A table of films with (001) faces with their ionisation energy, electron affinity and band gap

Below are the ionisation energy, electron affinity and band gap of 8 films with (001) faces. We calculated them with r2SCAN+rVV10, using VASP 6.6.1. The structures were relaxed beforehand with r2SCAN.

| crystal | crystal structure | film | ionisation energy (eV) | electron affinity (eV) | band gap (eV) |
|---|---|---|---|---|---|
| MgSiO3(001) | C2/c | 4.9 Å | 6.0 | 2.0 | 4.02 |
| CaMoO4(001) | I4_1/a | 8.5 Å | 7.8 | 4.0 | 3.75 |
| SiO2(001) | rutile | 4.0 Å | 7.3 | 4.5 | 2.77 |
| Si(001) | diamond | 4.1 Å, H-capped | 5.9 | 3.4 | 2.50 |
| TiO2(001) | rutile | 7.4 Å | 6.0 | 4.1 | 1.89 |
| AgCl(001) | rock salt | 5.4 Å | 6.0 | 4.2 | 1.84 |
| Sc2AlN3(001) | I4/mmm | 19.6 Å | 3.2 | 2.7 | 0.51 |
| MoO2(001) | Fd-3m | 8.1 Å | 4.4 | 4.2 | 0.25 |

The ionisation energy ranges from 3.2 eV for Sc2AlN3(001) to 7.8 eV for CaMoO4(001). Compare the ionisation energy with the band gap. In most cases the crystal whose ionisation energy is higher also has the larger band gap. SiO2(001) is an exception. Its ionisation energy is higher than that of MgSiO3(001) (7.3 eV against 6.0 eV). Yet its band gap is smaller: 2.77 eV against 4.02 eV.